Films that contain nickel, with computed work function and maximum atomic spin moment

Listed below are the work function and maximum atomic spin moment of 11 films that contain nickel. None of the values is taken from experiment: each was calculated with PBEsol, with Quantum ESPRESSO used for the runs.

| crystal | crystal structure | film | work function (eV) | max. spin moment of an atom (μB) |
|---|---|---|---|---|
| TlNi2SO(101) | – | 7 Å, O at the surface | 4.652 | 0.273 |
| NiCu2(110) | – | 8 Å, Ni at the surface | 4.628 | 0.368 |
| NiCu(110) | C2/m | 4.7 Å | 4.454 | 0.521 |
| Ni2Au(111) | – | 7 Å, Ni at the surface | 4.880 | 0.729 |
| Ni2Pt(110) | I4/mmm | 9.3 Å | 5.324 | 0.821 |
| CoNi2Cu2(110) | I4/mmm | 5.2 Å | 4.894 | 1.832 |
| CoNi(11-20) | R-3m | 4.9 Å | 4.537 | 1.947 |
| Fe3NiB2(110) | Fmm2 | 7.2 Å | 4.523 | 2.504 |
| FeNi(100) | P4/nmm | 4.9 Å | 4.450 | 2.819 |
| FeNiPt2(110) | Pmmm | 6.5 Å | 5.315 | 3.150 |
| Mn2Ni5W3(110) | – | 9 Å, Mn at the surface | 4.457 | 3.510 |

If the crystals are sorted by maximum atomic spin moment, the values of work function show no recognisable trend. The table may be divided into the 3 crystals that contain iron and the others. The mean maximum atomic spin moment is 2.824 μB in the first group and 1.250 μB in the second. The maximum atomic spin moment ranges from 0.273 μB for TlNi2SO(101) to 3.510 μB for Mn2Ni5W3(110).